The following table gives calculated net spin moment per atom and mean nearest-neighbour distance for 11 crystals of space group P-3m1. The calculations used PBE and were carried out with VASP. The mean atomic mass is not a calculated result. It follows directly from the chemical formula.

| crystal | mean atomic mass (u) | net moment per atom (μB) | mean nearest-neighbour distance (Å) |
|---|---|---|---|
| Cs2MgTiBr6 | 81.74 | 0.2 | 2.940 |
| Mn2ZnTe3 | 93.01 | 0.0 | 2.875 |
| CaMn2As2 | 59.96 | 0.0 | 2.556 |
| TaNbCo4 | 84.93 | 0.3 | 2.500 |
| CrCuS2 | 44.92 | 0.7 | 2.454 |
| Fe2Ni | 56.79 | 2.0 | 2.453 |
| CrFeS2 | 42.99 | 1.5 | 2.440 |
| Na2FeCoO4 | 28.09 | 0.6 | 2.101 |
| Sr2MnSnO6 | 44.49 | 0.3 | 2.081 |
| Ga2FeF9 | 30.52 | 0.4 | 1.919 |
| Al2FeF9 | 23.40 | 0.4 | 1.833 |

- Within the table, the mean nearest-neighbour distance is largest for Cs2MgTiBr6, at 2.940 Å, and smallest for Al2FeF9, at 1.833 Å.
- In general, a larger mean nearest-neighbour distance is accompanied by a higher mean atomic mass, with some exceptions.
- Cs2MgTiBr6 and Mn2ZnTe3 run against the tendency: with a mean nearest-neighbour distance of 2.940 Å against 2.875 Å, Cs2MgTiBr6 has the larger mean nearest-neighbour distance, whereas its mean atomic mass, 81.74 u against 93.01 u, is lower.